Computed formation energy, Young's modulus and mean nearest-neighbour distance for crystals of space group C2 that contain nickel

For 11 crystals of space group C2 that contain nickel, the table gives formation energy, Young's modulus and mean nearest-neighbour distance as calculated with PET-OMat-S in UPET 0.3.1. Mean atomic masses are taken from the formula and are not results of the calculations.

| crystal | mean atomic mass (u) | formation energy (eV/atom) | Young's modulus (GPa) | mean nearest-neighbour distance (Å) |
|---|---|---|---|---|
| Fe5NiC2 | 45 | 0.0432 | 198.1 | 1.90 |
| Fe3Ni3C2 | 46 | 0.0559 | 215.6 | 1.89 |
| Al8Ni2PtRu | 52 | −0.5106 | 118.3 | 2.52 |
| Ni5PdC2 | 53 | 0.0780 | 157.1 | 1.90 |
| Fe5Ni3 | 57 | 0.0026 | 144.2 | 2.45 |
| Fe2CoNi3 | 58 | −0.0314 | 204.7 | 2.48 |
| VCoNi3Mo | 64 | −0.1192 | 227.9 | 2.53 |
| VCo3NiMo | 64 | −0.0411 | 223.8 | 2.51 |
| HfCoNiSi2 | 70 | −0.7420 | 207.4 | 2.37 |
| NiPd5C2 | 77 | 0.1494 | 128.7 | 2.00 |
| In4NiAuSn4 | 119 | −0.1098 | 46.0 | 2.74 |

Across the table, the Young's modulus and the mean nearest-neighbour distance vary without a clear connection. On average, the Young's modulus is 215.9 GPa for the 4 crystals that contain cobalt and 144.0 GPa for the others.